The table below lists surface energy and mean nearest-neighbour distance for 10 films with (11-20) faces that contain nitrogen. All values are calculated, using PET-OMat-S in UPET.

| crystal | crystal structure | film | surface energy (J/m²) | mean nearest-neighbour distance (Å) |
|---|---|---|---|---|
| ScGaN2(11-20) | P3m1 | 8.5 Å | 1.31 | 1.9607 |
| ZnSiN2(11-20) | R3m | 6.2 Å | 1.07 | 1.7600 |
| In2AsN(11-20) | P3m1 | 7.7 Å | 0.21 | 2.2624 |
| HfMoCN(11-20) | P3m1 | 8.9 Å | 2.45 | 2.1132 |
| NbN(11-20) | WC type | 7.3 Å | 2.73 | 2.1507 |
| ScAlN2(11-20) | R-3m | 6.1 Å | 2.29 | 1.9374 |
| MgZn2N2(11-20) | P-3m1 | 5.0 Å | 1.61 | 2.0582 |
| HfMoN2(11-20) | P-6m2 | 7.5 Å | 1.06 | 2.1176 |
| InAlN2(11-20) | P3m1 | 5.0 Å | 1.48 | 1.9143 |
| Nb2CN(11-20) | P3m1 | 8.1 Å | 1.43 | 2.0323 |

The mean nearest-neighbour distance ranges from 1.7600 Å for ZnSiN2(11-20) to 2.2624 Å for In2AsN(11-20). I see no clear link between surface energy and mean nearest-neighbour distance in this table. The surface energy is almost equal for ZnSiN2(11-20) (1.07 J/m²) and HfMoN2(11-20) (1.06 J/m²). The mean nearest-neighbour distance is not. It is 1.7600 Å for ZnSiN2(11-20) and 2.1176 Å for HfMoN2(11-20).